### Density, volume per atom and band gap of crystals of three elements

For 7 crystals of three elements, the table gives the density, volume per atom and band gap as calculated with WC in SIESTA 5.4.2.

```
crystal      structure  density (g/cm³)  volume per atom (Å³)  band gap (eV)
Mg3Sb2P4         P-43m             3.16                25.736          0.000
Mg5Cd3S8          P222             3.15                23.577          2.400
CaHI          P6_3/mmc             4.33                21.482          2.655
ZnSiS3             R3c             3.75                16.802          0.570
TiCoSb    half-Heusler             7.59                16.659          1.117
YCuO2             R-3m             5.07                15.104          2.690
CoMoSi4           Cmmm             5.76                12.833          0.000
```

On the whole, the volume per atom is smaller where the density is higher. Mg3Sb2P4 and Mg5Cd3S8 are an exception. With 3.16 g/cm³ against 3.15 g/cm³, Mg3Sb2P4 has the higher density, yet its volume per atom of 25.736 Å³ is larger than the 23.577 Å³ of Mg5Cd3S8. The volume per atom ranges from 12.833 Å³ for CoMoSi4 to 25.736 Å³ for Mg3Sb2P4.